### Point defects in crystals that contain molybdenum: calculated change in volume per atom and substitution energy

Using the unnamed code at the r2SCAN+D3(BJ) level, we calculated the change in volume per atom and substitution energy of 19 point defects in crystals that contain molybdenum. The results are tabulated below.

| crystal | crystal structure | defect | change in volume (%) | substitution energy (eV) |
|---|---|---|---|---|
| Mo2Te3Se | P3m1 | As-doped, cell of 24 atoms | -0.86 | 1.18 |
| WMoSe4 | P-6m2 | S-doped, cell of 24 atoms | -0.66 | -0.55 |
| WMo2SnTe8 | Pm | As-doped, cell of 24 atoms | -1.61 | 0.52 |
| TaMoSe2S2 | P-6m2 | As-doped, cell of 24 atoms | 0.73 | 2.44 |
| Mo4TeSe4S3 | Pm | As-doped, cell of 24 atoms | -1.03 | 1.47 |
| MoSe2 | P6_3/mmc | Pd-doped, cell of 24 atoms | 1.03 | 3.72 |
| W3MoS8 | P-6m2 | Sc-doped, cell of 48 atoms | 0.86 | 0.51 |
| MoSeS | P-6m2 | P-doped, cell of 24 atoms | -1.26 | 1.41 |
| W2Mo2Te5Se3 | Pm | Bi-doped, cell of 24 atoms | -0.44 | 1.23 |
| W3MoTe4S4 | Pm | Br-doped, cell of 24 atoms | 2.19 | 0.90 |
| TaMo3Se2S6 | Pm | N-doped, cell of 24 atoms | -0.35 | 1.39 |
| ZrMoN2 | P-6m2 | C-doped, cell of 36 atoms | 0.15 | 0.93 |
| W2Mo2TeS7 | P3m1 | N-doped, cell of 36 atoms | -1.05 | 2.05 |
| Mo3TeSeS4 | Cm | I-doped, cell of 45 atoms | 2.63 | 2.41 |
| Mo4Te3S5 | P3m1 | Ta-doped, cell of 48 atoms | 0.02 | -0.01 |
| VMo3Te8 | Pm | P-doped, cell of 24 atoms | -1.59 | 0.46 |
| MoTeSe | P-6m2 | Bi-doped, cell of 24 atoms | 0.07 | 1.39 |
| NbWMo2S8 | Pm | As-doped, cell of 36 atoms | -0.19 | 2.07 |
| TiPdMoS6 | Cm | Sb-doped, cell of 27 atoms | 1.52 | 0.87 |

Of the crystals listed, Pd-doped MoSe2 has the highest substitution energy (3.72 eV) and S-doped WMoSe4 the lowest (-0.55 eV). In this table, the change in volume per atom and the substitution energy show no clear relationship. Only neutral defects are considered, and atoms added or removed are exchanged with the pure elements.